Calculated electron affinity, band gap and ionisation energy of films that contain silicon

Listed here are 16 films that contain silicon with their electron affinity, band gap and ionisation energy. I obtained every value from HSE06@PBE calculations run in GPAW 26.7.0. Structural relaxation was done separately, with r2SCAN, before these runs.

```
crystal         crystal structure                              film  electron affinity (eV)  band gap (eV)  ionisation energy (eV)
Li2SiO3(110)               Cmc2_1                             9.3 Å                   1.198           5.80                   6.997
SiC(10-10)               wurtzite                  10.7 Å, H-capped                   1.802           3.73                   5.531
HfSiC2(11-20)                P3m1                            10.1 Å                   2.095           2.04                   4.138
SiO2(100)                I4_1/amd                             5.3 Å                   2.159           6.04                   8.199
GeSiC2(100)                 P-4m2                   7.9 Å, H-capped                   2.257           3.05                   5.302
NaLiSiH6(110)               F-43m                             5.0 Å                   2.409           3.23                   5.639
SiGe(010)                      Cm                   5.9 Å, H-capped                   2.947           2.12                   5.067
ZnSiN2(100)                Pna2_1                            13.1 Å                   2.987           3.51                   6.496
Si2Ge3Sn(100)               I-4m2                   6.1 Å, H-capped                   3.092           1.68                   4.775
SiGe2(101)               I4_1/amd                  11.6 Å, H-capped                   3.123           1.62                   4.744
Si2Ge2H(0001)                   –  13 Å, H-capped, H at the surface                   3.356           1.29                   4.647
Si4GeSn(010)                 Imm2                  12.0 Å, H-capped                   3.359           1.04                   4.402
Sr2HfSiO6(110)              Fm-3m                             8.2 Å                   3.577           2.77                   6.350
ZnSiAsP(010)                   Cc                             7.7 Å                   4.311           1.42                   5.734
ZnSiP2(110)                 I-42d                             7.6 Å                   4.367           1.68                   6.044
BeSiAs2(110)                I-42d                            15.1 Å                   4.470           1.04                   5.505
```

Where the band gap is larger, the electron affinity tends to be smaller. ZnSiN2(100) and HfSiC2(11-20) go against this: ZnSiN2(100) has the larger band gap of the two (3.51 eV against 2.04 eV), yet its electron affinity is larger (2.987 eV against 2.095 eV). I find a mean band gap of 4.87 eV for the 3 crystals that contain oxygen and of 2.11 eV for the remainder.